# Computed density, lattice parameter b and volume per atom of selected crystals of space group Immm that contain carbon

For 11 crystals of space group Immm that contain carbon, the density, lattice parameter b and volume per atom were calculated with SevenNet at the SevenNet-0 level and are given in the table.

```
crystal    density (g/cm³)  b (Å)  volume per atom (Å³)
Sc3FeC4              4.418  4.351                11.219
Sc3NiC4              4.479  4.379                11.198
Sc3RuC4              5.060  4.502                11.650
Ti2Nb3CN4            6.965  4.400                10.550
Zr2Nb3CN4            7.491  4.519                11.731
HfTi2C3              7.757  4.465                11.069
Hf2Nb3CN4           10.139  4.492                11.525
Hf2TiC3             10.290  4.565                11.857
TiTa2C3             11.319  4.433                10.899
ZrTa2C3             11.484  4.554                11.788
Ta2CrC3             11.759  4.409                10.589
```

The largest volume per atom in the table is that of Hf2TiC3, 11.857 Å³, and the smallest is that of Ti2Nb3CN4, 10.550 Å³. Crystals with a larger lattice parameter b mostly also have a larger volume per atom. TiTa2C3 has a larger lattice parameter b than Sc3FeC4 (4.433 Å against 4.351 Å), but its volume per atom is smaller (10.899 Å³ against 11.219 Å³). Ta2CrC3 and Sc3NiC4 also deviate from the trend: Ta2CrC3 has the larger lattice parameter b (4.409 Å against 4.379 Å), but its volume per atom is smaller (10.589 Å³ against 11.198 Å³). The volume per atom does not change monotonically along Ti2Nb3CN4 10.550 Å³, Zr2Nb3CN4 11.731 Å³, Hf2Nb3CN4 11.525 Å³, although only one element is replaced by the members of its group.